Computed minimum direct gaps for crystals of three elements

Using VASP at the HSE06 level, the minimum direct gaps were worked out for 10 crystals of three elements, as the table shows. The calculations started from structures that had already been relaxed with r2SCAN. The mean atomic mass in the table was not a result of the calculations. It followed directly from the chemical formula.

| crystal | mean atomic mass (u) | minimum direct gap (eV) |
|---|---|---|
| SiGeO4 (Pnc2) | 27 | 5.4 |
| Sc4GeO8 (C2/m) | 29 | 5.3 |
| HfSn3O8 (C222) | 55 | 4.3 |
| HfTi3O8 (C222) | 38 | 3.7 |
| BaWS4 (I4_1/a) | 75 | 2.4 |
| ZnCu2O4 (I4_1/a) | 37 | 1.9 |
| ZrRuN2 (C2/m) | 55 | 1.7 |
| CuSbS2 (Pnma) | 62 | 1.6 |
| Pb2TeS (R-3m) | 144 | 1.1 |
| Ga4InSb5 (R3m) | 100 | 0.5 |

Crystals with a larger minimum direct gap mostly had a lower mean atomic mass. One exception was HfSn3O8 compared with ZnCu2O4. Its minimum direct gap was larger, at 4.3 eV versus 1.9 eV, but its mean atomic mass, at 55 u, was higher than the 37 u of ZnCu2O4. The comparison of BaWS4 with ZrRuN2 turned up a further case. The minimum direct gap of BaWS4 was larger (2.4 eV versus 1.7 eV), and yet the mean atomic mass of BaWS4 was higher (75 u versus 55 u). The minimum direct gap ranged from 0.5 eV for Ga4InSb5 to 5.4 eV for SiGeO4.